A survey of surface energy, band gap, mean nearest-neighbour distance and ionisation energy in films that contain nitrogen

The following table gathers calculated values of the surface energy, band gap, mean nearest-neighbour distance and ionisation energy for 12 films that contain nitrogen. All of them come from PBEsol calculations carried out in the unnamed code.

| crystal | crystal structure | film | surface energy (J/m²) | band gap (eV) | mean nearest-neighbour distance (Å) | ionisation energy (eV) |
|---|---|---|---|---|---|---|
| MgSiN2(11-20) | P3m1 | 9.3 Å | 0.9 | 1.73 | 1.767 | 4.705 |
| GaN(11-20) | wurtzite | 11.1 Å | 1.9 | 1.80 | 1.906 | 5.936 |
| TaZn2N3(100) | Cmc2_1 | 4.9 Å | 1.1 | 1.92 | 1.912 | 5.564 |
| Al2GaIn3N6(010) | Cm | 14.9 Å | 1.5 | 0.74 | 1.937 | 5.202 |
| Al2InAsN2(11-20) | P3m1 | 3.5 Å | 0.6 | 1.78 | 1.943 | 5.588 |
| Mg2SbN3(110) | Cmc2_1 | 10.2 Å | 1.7 | 1.15 | 1.986 | 5.503 |
| Li2SnN2(11-20) | P-3m1 | 6.5 Å | 1.5 | 0.84 | 2.034 | 4.404 |
| GaAlN2(110) | P4/mmm | 8.3 Å | 1.2 | 0.98 | 2.042 | 4.403 |
| ScInN2(010) | Cm | 7.1 Å | 1.5 | 1.33 | 2.052 | 4.554 |
| Sc3InN4(11-20) | R-3m | 6.4 Å | 2.4 | 0.96 | 2.084 | 4.027 |
| Li5NCl2(11-20) | R-3m | 7.2 Å | 0.5 | 1.64 | 2.085 | 3.529 |
| Sc4AlGaN6(010) | C2/m | 13.8 Å | 2.7 | 0.61 | 2.096 | 3.402 |

In this set, no crystal exceeds TaZn2N3(100) in band gap (1.92 eV), and none falls below Sc4AlGaN6(010) (0.61 eV). The band gap and the ionisation energy broadly go together: where the band gap is larger, the ionisation energy is usually higher as well. One exception is Li5NCl2(11-20): its band gap of 1.64 eV is larger than that of Al2GaIn3N6(010) (0.74 eV), but its ionisation energy, 3.529 eV, is lower than the 5.202 eV of Al2GaIn3N6(010).